**Band gap and electron affinity of films with (10-10) faces that contain tellurium**

Below are the calculated band gap and electron affinity of 8 films with (10-10) faces that contain tellurium. The calculations used PBE as implemented in GPAW.

| crystal | crystal structure | film | band gap (eV) | electron affinity (eV) |
|---|---|---|---|---|
| Mg3Te2Se(10-10) | P6_3mc | 11.7 Å | 2.156 | 3.521 |
| HgTe(10-10) | P3_121 | 6.8 Å | 0.668 | 4.153 |
| Zn3Te2S(10-10) | – | 11 Å, S at the surface | 1.251 | 4.234 |
| Cd6Te5Se(10-10) | P31m | 6.9 Å | 1.669 | 3.882 |
| Zn3Te2O(10-10) | – | 11 Å, O at the surface | 0.600 | 4.539 |
| Mg3Te2S(10-10) | – | 12 Å, S at the surface | 2.317 | 3.362 |
| Pb3Te2Se(10-10) | P-3m1 | 7.9 Å | 0.624 | 4.064 |
| ZnTe(10-10) | wurtzite | 7.5 Å | 1.737 | 3.535 |

Crystals with a larger electron affinity tend to have a smaller band gap, though not in every case. The comparison of Zn3Te2S(10-10) with Pb3Te2Se(10-10) runs against the tendency: the electron affinity of Zn3Te2S(10-10) is larger (4.234 eV against 4.064 eV), whereas its band gap is larger (1.251 eV against 0.624 eV).